# A table of effective hole mass and band gap for crystals that contain oxygen

Here we summarize AM05 calculations in SIESTA of the effective hole mass and band gap for 14 crystals that contain oxygen. The crystal structures were relaxed beforehand with r2SCAN.

| crystal | hole mass (mₑ) | band gap (eV) |
|---|---|---|
| In2Sn3O6 (I4/mmm) | 0.565 | 0.31 |
| Ba2CdGe2O7 (P-42_1m) | 3.175 | 3.02 |
| Ba2MgGe2O7 (P-42_1m) | 6.809 | 3.80 |
| Ba2HfTiO6 (P4/mmm) | 1.174 | 1.78 |
| BaTiO3 (I4/m) | 2.170 | 2.76 |
| Ba3Ta2SnO9 (P6_3/mmc) | 0.876 | 2.26 |
| In2Ge3O6 (I4/mmm) | 1.065 | 0.61 |
| LaLuTaNbO8 (P2) | 1.924 | 3.45 |
| AlGa2InO6 (R3) | 1.590 | 2.63 |
| Bi2O3 (P2_1/c) | 1.196 | 2.24 |
| ZrGeO4 (Pmn2_1) | 1.795 | 1.79 |
| SnSiO4 (P2_1) | 4.526 | 2.45 |
| ZrTiPb2O6 (P4/mmm) | 0.440 | 2.23 |
| LiLaTa2O7 (I-4m2) | 1.484 | 2.17 |

Crystals with a larger effective hole mass mostly have a larger band gap as well, though the trend is not strict. One exception is ZrGeO4, with an effective hole mass of 1.795 mₑ and a band gap of 1.79 eV, compared with Ba3Ta2SnO9, with an effective hole mass of 0.876 mₑ and a band gap of 2.26 eV. Its effective hole mass is larger, but its band gap is smaller. Of all the crystals listed, Ba2MgGe2O7 has the largest band gap (3.80 eV) and In2Sn3O6 the smallest (0.31 eV). Crystals that contain indium, 3 in this table, average 1.18 eV in band gap, while the others average 2.54 eV. Calculated with AM05, band gaps are as a rule smaller than those found by measurement.